**Crystals with the wurtzite structure, with elastic constant C33, elastic constant C12, elastic constant C13 and lattice parameter a**

For each of 9 crystals with the wurtzite structure, elastic constant C33, elastic constant C12, elastic constant C13 and lattice parameter a are given. These were obtained with r2SCAN+D3(BJ), run in VASP.

```
crystal  C33 (GPa)  C12 (GPa)  C13 (GPa)   a (Å)
GaN          382.5        137      102.5  3.1816
InN          230.9        113       93.8  3.5407
CuBr          85.8         47       41.5  3.9556
CdSe          84.7         47       39.7  4.3222
InAs         118.2         44       31.5  4.2896
CuI           92.7         41       29.3  4.2098
GaSb         126.8         40       23.1  4.2967
LiBr          34.3         19       16.9  4.1172
LiI           27.6         14       12.4  4.4974
```

Where the lattice parameter a is larger, the elastic constant C13 is usually lower. Against this trend, the elastic constant C13 of CdSe (39.7 GPa) is higher than that of LiBr (16.9 GPa), even though the lattice parameter a of CdSe (4.3222 Å) is larger than that of LiBr (4.1172 Å). The lattice parameter a ranges from 3.1816 Å for GaN to 4.4974 Å for LiI.